## Project table of crystals of space group P6/mmm with c-axis product of resistivity and mean free path, density and formation energy

What follows are 11 crystals of space group P6/mmm with their c-axis product of resistivity and mean free path, density and formation energy. Every value comes from our own PBEsol calculations in VASP 6.6.1.

```
crystal   c-axis product of resistivity and mean free path (×10⁻¹⁶ Ω m²)  density (g/cm³)  formation energy (eV/atom)
NbC2                                                               4.015             7.40                        1.12
CoSn                                                               5.632             9.00                       -0.18
VB2                                                                6.277             5.23                       -0.80
SrGa2Ir3                                                           6.878            12.73                       -0.46
SrPd5                                                              6.994             9.49                       -0.34
In2Ni3Ag                                                           7.116             8.67                        0.03
Ni3CuSn2                                                           8.345             8.42                       -0.06
Ni3Sn2Sb                                                           8.531             8.78                       -0.24
NbGa2                                                              8.859             8.21                       -0.17
Ni3AuSn2                                                           9.365            10.32                       -0.15
InNi3Sn2                                                           9.643             8.71                       -0.31
```

The largest c-axis product of resistivity and mean free path belongs to InNi3Sn2, with 9.643 ×10⁻¹⁶ Ω m², and the smallest c-axis product of resistivity and mean free path to NbC2, with 4.015 ×10⁻¹⁶ Ω m². Plotting the density against the c-axis product of resistivity and mean free path for this set gives no clear pattern. Split the table in two: the 5 crystals that contain nickel average 8.600 ×10⁻¹⁶ Ω m² in c-axis product of resistivity and mean free path, and the rest average 6.442 ×10⁻¹⁶ Ω m².